We compute the effective hole mass and minimum optical phonon frequency of 6 crystals of space group R3m that contain tellurium with PBE, using GPAW, and collect the results in the table.

```
crystal	hole mass (mₑ)	min. optical phonon at Γ (cm⁻¹)
MgPbTeSe	0.27	57
Na2Li2TeSe	0.63	56
SrCaTeS	0.42	99
NaScTeS	0.34	112
ZnCdTe2	0.16	35
HgPbTe2	0.48	14
```

- At 0.63 mₑ, the effective hole mass of Na2Li2TeSe exceeds that of every other crystal here, and at 0.16 mₑ, the effective hole mass of ZnCdTe2 falls below all the rest.
- We find no clear link between the minimum optical phonon frequency and the effective hole mass in this set.
- A minimum optical phonon frequency of 57 cm⁻¹ for MgPbTeSe and 56 cm⁻¹ for Na2Li2TeSe puts the two close together, but the effective hole mass sets them apart: 0.27 mₑ against 0.63 mₑ.